This table gives calculated values of the minimum direct gap, electron affinity and ionisation energy for 12 films with (100) faces, obtained with PBE in CP2K. All calculations used structures previously relaxed with PBEsol.

| crystal | crystal structure | film | minimum direct gap (eV) | electron affinity (eV) | ionisation energy (eV) |
|---|---|---|---|---|---|
| AlBN2(100) | Pmn2_1 | 7.1 Å | 3.0 | 2.33 | 5.315 |
| TaAlO4(100) | C2/m | 5.8 Å | 4.5 | 3.24 | 7.675 |
| CaLi2GeO4(100) | I-42m | 10.3 Å | 3.6 | 3.37 | 6.970 |
| ZrTiO4(100) | Pmn2_1 | 3.9 Å | 4.2 | 3.45 | 7.688 |
| Zn2CdTe3(100) | I-4m2 | 6.6 Å | 1.7 | 3.60 | 5.113 |
| GaInTe5(100) | I-4 | 15.9 Å | 1.0 | 3.94 | 4.843 |
| Ga3SbAs2(100) | I-4m2 | 10.3 Å | 0.6 | 4.05 | 4.594 |
| In3As2N(100) | Imm2 | 6.0 Å | 0.8 | 4.29 | 4.960 |
| VSbTe4(100) | Pmn2_1 | 3.6 Å | 0.6 | 4.32 | 4.931 |
| Al4GaAs5(100) | I-4 | 9.0 Å | 0.6 | 4.35 | 4.903 |
| Sc3Al2N5(100) | C2/m | 13.3 Å | 0.3 | 4.64 | 4.958 |
| GeSnO4(100) | Cmmm | 6.5 Å | 1.1 | 7.35 | 8.413 |

As a rule, a larger electron affinity goes with a smaller minimum direct gap, though not in every case. The tendency does not hold for GeSnO4(100) and Ga3SbAs2(100). The electron affinity of GeSnO4(100), 7.35 eV, is larger than that of Ga3SbAs2(100), 4.05 eV, but its minimum direct gap, 1.1 eV, is larger than the 0.6 eV of Ga3SbAs2(100).